### Computed mean nearest-neighbour distance, surface energy and work function of films that contain aluminium

This table collects calculated mean nearest-neighbour distance, surface energy and work function for 12 films that contain aluminium. The calculations used PBE and were carried out in GPAW.

| crystal | crystal structure | film | mean nearest-neighbour distance (Å) | surface energy (J/m²) | work function (eV) |
|---|---|---|---|---|---|
| SrAlGe(11-20) | P-6m2 | 4.3 Å | 2.755 | 0.80 | 3.4 |
| KLaAl8(010) | C2/m | 6.6 Å | 2.814 | 0.82 | 3.7 |
| AlGa(100) | Aem2 | 18.3 Å | 2.554 | 0.66 | 4.2 |
| Al2CuAg2(001) | C2/m | 9.3 Å | 2.654 | 0.96 | 4.2 |
| AlCu(001) | Pmmn | 10.3 Å | 2.586 | 1.26 | 4.2 |
| TiAl4Cu(010) | Amm2 | 5.9 Å | 2.675 | 1.47 | 4.2 |
| VAl(110) | P4/mmm | 15.1 Å | 2.641 | 1.80 | 4.3 |
| Al2Ga(001) | Immm | 4.3 Å | 2.909 | 0.91 | 4.3 |
| Al6Cu2Ru(10-10) | P-3m1 | 14.1 Å | 2.481 | 1.47 | 4.4 |
| NbAlRu2(110) | Heusler | 4.4 Å | 2.533 | 2.37 | 4.6 |
| Al3NiRu(110) | I4mm | 6.5 Å | 2.502 | 1.54 | 4.6 |
| AlBAs2(11-20) | R3m | 5.6 Å | 2.163 | 0.66 | 5.0 |

Crystals with a larger mean nearest-neighbour distance tend to have a smaller work function, though not without exception. One exception is Al2Ga(001) compared with AlGa(100). Its mean nearest-neighbour distance of 2.909 Å exceeds the 2.554 Å of AlGa(100), while its work function of 4.3 eV is larger than the 4.2 eV of AlGa(100). At 2.909 Å, the mean nearest-neighbour distance of Al2Ga(001) is the largest in the set. The mean nearest-neighbour distance of AlBAs2(11-20), 2.163 Å, is the smallest.